Here we look at 13 point defects in crystals that contain arsenic. Their defect formation energy and maximum gap near the Fermi level were calculated with PBE, using VASP 6.6.1, and are given in the table.

```
crystal     crystal structure                                                      defect  defect formation energy (eV)  max. gap near the Fermi level (eV)
BaSrCd4As4              P-3m1           Ba-on-Cd antisite (site 1 of 2), cell of 30 atoms                         -0.31                                0.29
Al5GaAs4P2                 Cm                          As-on-P antisite, cell of 36 atoms                          0.26                                1.43
Al3AsP2                    Cm                           Al interstitial, cell of 25 atoms                          3.50                                0.55
In2SbAs                 P-4m2                                As vacancy, cell of 31 atoms                          2.15                                0.23
B6As                     R-3m            As-on-B antisite (next to 6 B), cell of 28 atoms                          4.63                                1.03
AlGa2As3                 P3m1                         Ga-on-Al antisite, cell of 24 atoms                          0.28                                0.41
Li3As                   Fm-3m                 Li vacancy (next to 8 Li), cell of 63 atoms                          0.69                                1.19
Fe2SbAsO6                 R3m                            H interstitial, cell of 31 atoms                          1.31                                0.49
Al4GaAs5                  R3m                           Al interstitial, cell of 31 atoms                          3.32                                0.31
RuOsAs4                  P2/m  As vacancy (next to 1 As, 2 Os and 1 Ru), cell of 23 atoms                          3.29                                0.33
Al2In4AsP5                 Pm                   P vacancy (site 2 of 5), cell of 23 atoms                          3.17                                0.28
Al6Sb2AsP3                 C2                          P-on-Sb antisite, cell of 36 atoms                         -1.08                                0.94
GaAlAs2                   R3m                         As-on-Ga antisite, cell of 28 atoms                          1.86                                0.63
```

Looking at the defect formation energy, the two ends are the As-on-B antisite in B6As (4.63 eV) and the P-on-Sb antisite in Al6Sb2AsP3 (-1.08 eV). For these crystals, the defect formation energy does not follow the maximum gap near the Fermi level in any obvious way. Every defect is neutral, and the energies count atoms as coming from or going to the pure elements.